The table lists the maximum gap near the Fermi level, distance to the site's neighbours, change in volume per atom and maximum atomic spin moment of 9 gallium-doped crystals, calculated with r2SCAN in VASP.

```
crystal   crystal structure                      defect  max. gap near the Fermi level (eV)  mean distance to neighbours (Å)  change in volume (%)  max. spin moment of an atom (μB)
Cs2SiF6               Fm-3m  Ga-doped, cell of 36 atoms                               7.929                            1.896                 1.046                             0.126
SiO2                 P3_221  Ga-doped, cell of 27 atoms                               5.912                            1.814                 3.401                             0.212
Mg2SiO4              Cmc2_1  Ga-doped, cell of 42 atoms                               5.423                            1.976                 2.059                             0.146
TiSiO4                F-43m  Ga-doped, cell of 24 atoms                               4.627                            1.812                 4.532                             0.078
MgO               rock salt  Ga-doped, cell of 32 atoms                               3.840                            2.185                 2.163                             0.400
ZnS             zinc blende  Ga-doped, cell of 32 atoms                               2.122                            2.466                 1.657                             0.277
WSnO4                 P2_13  Ga-doped, cell of 24 atoms                               1.609                            1.927                −1.433                             0.448
Si3Sn3N8                 C2  Ga-doped, cell of 28 atoms                               1.575                            1.986                 1.663                             0.129
MnS                    R-3m  Ga-doped, cell of 28 atoms                               0.504                            2.600                 0.176                             4.344
```

At the two ends of the range in distance to the site's neighbours stand Ga-doped MnS, with 2.600 Å, and Ga-doped TiSiO4, with 1.812 Å. Crystals with a larger distance to the site's neighbours tend to have a smaller maximum gap near the Fermi level.

Ga-doped Cs2SiF6 and Ga-doped TiSiO4 depart from this. Ga-doped Cs2SiF6 has the larger distance to the site's neighbours (1.896 Å against 1.812 Å), yet its maximum gap near the Fermi level is larger (7.929 eV against 4.627 eV). The distance to the site's neighbours hardly separates Ga-doped Cs2SiF6 (1.896 Å) from Ga-doped WSnO4 (1.927 Å). Their maximum gaps near the Fermi level, 7.929 eV and 1.609 eV, differ distinctly. For the 5 entries that contain silicon, the mean distance to the site's neighbours comes to 1.897 Å. For the rest it is 2.295 Å.